Values of volume per atom and density for 9 crystals that contain gallium are given below. They were computed with UPET using PET-OMat-S. Mean atomic mass is derived from the formula, not from the calculations.

| crystal | structure | volume per atom (Å³) | mean atomic mass (u) | density (g/cm³) |
|---|---|---|---|---|
| Al2Ga2P3N | I-42m | 17.9 | 37.54 | 3.48 |
| ZnGa2CdCu2S6 | P1 | 20.4 | 53.06 | 4.33 |
| AlGa2Ag3S6 | P31m | 19.3 | 56.87 | 4.90 |
| Ga2Co3Ge2 | Immm | 13.4 | 65.93 | 8.16 |
| GaSb2AsP2 | Cm | 29.2 | 75.02 | 4.27 |
| Ga4Co6GeSn3 | C2 | 14.9 | 75.80 | 8.43 |
| AlGa2Sb3 | P3m1 | 30.1 | 88.62 | 4.89 |
| Al2GaInSb4 | I-42m | 31.6 | 90.69 | 4.76 |
| GaPb6Bi | R-3m | 31.1 | 190.24 | 10.17 |

Volume per atom: maximum 31.6 Å³ for Al2GaInSb4, minimum 13.4 Å³ for Ga2Co3Ge2. A larger volume per atom mostly goes with a higher mean atomic mass.

One exception: volume per atom is 20.4 Å³ for ZnGa2CdCu2S6 and 14.9 Å³ for Ga4Co6GeSn3, while mean atomic mass is 53.06 u for ZnGa2CdCu2S6 and 75.80 u for Ga4Co6GeSn3, so the mean atomic mass of ZnGa2CdCu2S6 is lower despite its larger volume per atom. A further exception is Al2Ga2P3N, which has the larger volume per atom (17.9 Å³ against 13.4 Å³ for Ga2Co3Ge2), yet its mean atomic mass is lower than that of Ga2Co3Ge2 (37.54 u against 65.93 u).